# Mean nearest-neighbour distance and density for a set of crystals of three elements

The following table gathers calculated mean nearest-neighbour distance and density for 13 crystals of three elements. The calculations were performed in UPET at the PET-OMat-S level. Unlike the other columns, the mean atomic mass is fixed by the formula alone and was not calculated.

| crystal | structure | mean atomic mass (u) | mean nearest-neighbour distance (Å) | density (g/cm³) |
|---|---|---|---|---|
| Pb5Se2S3 | R-3m | 129.01 | 3.0369 | 7.6 |
| In4AuSb5 | R3m | 126.50 | 2.8212 | 6.0 |
| CuAg3Sn2 | Immm | 104.10 | 2.8256 | 8.7 |
| ZnGa4Au | Pmn2_1 | 90.21 | 2.6895 | 8.1 |
| FeNiPd2 | P2/m | 81.84 | 2.6125 | 10.5 |
| PbAs2S4 | Pnma | 69.33 | 2.4222 | 4.8 |
| MnAlIn | Fmmm | 65.58 | 2.6103 | 5.9 |
| VMo7C4 | P3m1 | 64.22 | 2.0872 | 8.6 |
| TiZnNi2 | Heusler | 57.66 | 2.5402 | 7.6 |
| Hf2Ti3N5 | C2/m | 57.06 | 2.1290 | 9.0 |
| Nb4AlC3 | P6_3/mmc | 54.33 | 2.2934 | 6.9 |
| Nb2MoN3 | P4/mmm | 53.96 | 2.1631 | 8.3 |
| TiHS2 | Cmcm | 28.25 | 2.0266 | 3.1 |

No crystal in the table exceeds Pb5Se2S3 in mean nearest-neighbour distance (3.0369 Å), and none falls below TiHS2 (2.0266 Å). There is a general tendency for the mean nearest-neighbour distance to be larger in those crystals whose mean atomic mass is higher. The tendency does not hold for VMo7C4 and Nb4AlC3. Although the mean atomic mass of VMo7C4 is higher (64.22 u as against 54.33 u), its mean nearest-neighbour distance of 2.0872 Å is smaller than the 2.2934 Å of Nb4AlC3.